## Density of states near the Fermi level and maximum atomic spin moment for a set of films with (110) faces

The table lists density of states near the Fermi level and maximum atomic spin moment for 9 films with (110) faces, calculated with BLYP in SIESTA. Relaxation of the structures had been done separately with PBEsol.

```
crystal         crystal structure    film  DOS within 0.2 eV of the Fermi level (states/eV per atom)  max. spin moment of an atom (μB)
CoCu3(110)                   Pmmm   8.1 Å                                                        0.9                               1.6
FePd(110)                  P4/mmm   7.6 Å                                                        1.0                               3.1
Mn2CoNi(110)               P4/mmm   4.0 Å                                                        1.3                               3.3
MnCoNiPd(110)                Pmm2   6.3 Å                                                        0.9                               3.8
NiMoSi(110)          half-Heusler   5.9 Å                                                        0.8                               0.8
FeNi2Pt(110)                 Imma   8.5 Å                                                        0.8                               3.1
TiCu2Au(110)               P4/mmm   4.5 Å                                                        0.9                               0.4
Ti2Co(110)                 I4/mmm  10.4 Å                                                        1.2                               0.1
MnFe3NiPt(110)               P4mm   5.4 Å                                                        1.2                               3.8
```

No clear relation between maximum atomic spin moment and density of states near the Fermi level is seen in this table.